### Calculated degree of spin polarisation near the Fermi level, maximum atomic spin moment and formation energy of crystals of space group C2/m

Calculations with PBE in SIESTA 5.4.2 gave the degree of spin polarisation near the Fermi level, maximum atomic spin moment and formation energy of 14 crystals of space group C2/m. These values are collected in the table. The mean atomic mass was worked out from the formula. The calculations did not produce it.

| crystal | degree of spin polarisation (%) | max. spin moment of an atom (μB) | mean atomic mass (u) | formation energy (eV/atom) |
|---|---|---|---|---|
| LaYCo4P4 | 1 | 0.75 | 58.74 | −0.98 |
| MnFe2Co2 | 5 | 2.88 | 56.90 | 0.00 |
| Co2IrRu | 10 | 1.36 | 102.79 | 0.11 |
| Ni2Rh3 | 11 | 0.58 | 85.22 | 0.05 |
| KNaCo4Se4 | 28 | 1.03 | 61.37 | −0.35 |
| Al3Co2Cu | 32 | 0.60 | 43.73 | −0.21 |
| FePt3 | 32 | 3.23 | 160.27 | −0.16 |
| Co4Ir | 44 | 1.69 | 85.59 | 0.05 |
| Fe2CoNi4Pd | 60 | 2.98 | 63.98 | −0.04 |
| Fe2NiPt | 62 | 2.84 | 91.37 | −0.10 |
| FePd3 | 66 | 3.31 | 93.78 | −0.09 |
| FeNi3 | 73 | 2.80 | 57.98 | −0.04 |
| CoNi2Pd | 76 | 1.83 | 70.68 | 0.05 |
| Ni5Pd | 81 | 0.71 | 66.65 | 0.04 |

The degree of spin polarisation near the Fermi level and the maximum atomic spin moment are not clearly related here. In the series FeNi3 73 %, FePd3 66 %, FePt3 32 %, one element changes, going down a group. The degree of spin polarisation near the Fermi level falls at each step. The degree of spin polarisation near the Fermi level is highest for Ni5Pd and lowest for LaYCo4P4. The values are 81 % and 1 %.